Band gap and formation energy for a set of crystals of space group Fd-3m that contain lead

For 6 crystals of space group Fd-3m that contain lead, band gap and formation energy were computed at the PBE level using GPAW and are summarized in the table. Unlike the other columns, the mean atomic mass follows from the chemical formula rather than from calculation.

| crystal | band gap (eV) | mean atomic mass (u) | formation energy (eV/atom) |
|---|---|---|---|
| V2Pb2O7 | 0.1 | 57.1 | −1.7388 |
| Nb2Pb2O7 | 1.1 | 64.7 | −2.1309 |
| Pb2Sb2O7 | 0.0 | 70.0 | −1.2583 |
| Ta2Pb2O7 | 1.6 | 80.8 | −2.2295 |
| LiPb | 0.0 | 107.1 | −0.1612 |
| Pb2SeS | 0.4 | 131.4 | −0.5530 |

A higher formation energy is mostly accompanied by a smaller band gap. For Pb2SeS and V2Pb2O7 the trend does not hold: Pb2SeS has the higher formation energy (−0.5530 eV/atom, −1.7388 eV/atom for V2Pb2O7), and its band gap of 0.4 eV is larger than the 0.1 eV of V2Pb2O7.